We calculated the mean nearest-neighbour distance and density of states near the Fermi level of 8 crystals that contain niobium with r2SCAN, running the unnamed code, and the values are set out in the table below. The mean atomic mass was derived from the formula of each crystal rather than from the calculations.

| crystal | structure | mean nearest-neighbour distance (Å) | mean atomic mass (u) | DOS within 0.2 eV of the Fermi level (states/eV per atom) |
|---|---|---|---|---|
| Nb2CrB2 | P4/mbm | 2.1741 | 51.9 | 0.3 |
| Nb2AlN | R-3m | 2.3661 | 56.7 | 0.6 |
| NbCr2CN2 | P3m1 | 2.0625 | 39.5 | 0.3 |
| NbCrMo | P3m1 | 2.6703 | 80.3 | 0.6 |
| NbPt8 | I4/mmm | 2.7514 | 183.7 | 0.8 |
| TiNbO4 | P-4m2 | 1.9568 | 34.1 | 0.6 |
| NbC | NiAs type | 2.2400 | 52.5 | 0.4 |
| Ti5Nb | Cm | 2.7460 | 55.4 | 1.1 |

- In most cases, a crystal with a higher density of states near the Fermi level than another also had a larger mean nearest-neighbour distance.
- This did not hold for TiNbO4 and Nb2CrB2. The density of states near the Fermi level of TiNbO4 was higher (0.6 states/eV per atom against 0.3 states/eV per atom), while its mean nearest-neighbour distance was smaller (1.9568 Å against 2.1741 Å).
- Splitting the table into the 3 crystals that contain chromium and the rest gave mean values of the density of states near the Fermi level of 0.4 states/eV per atom and 0.7 states/eV per atom, respectively.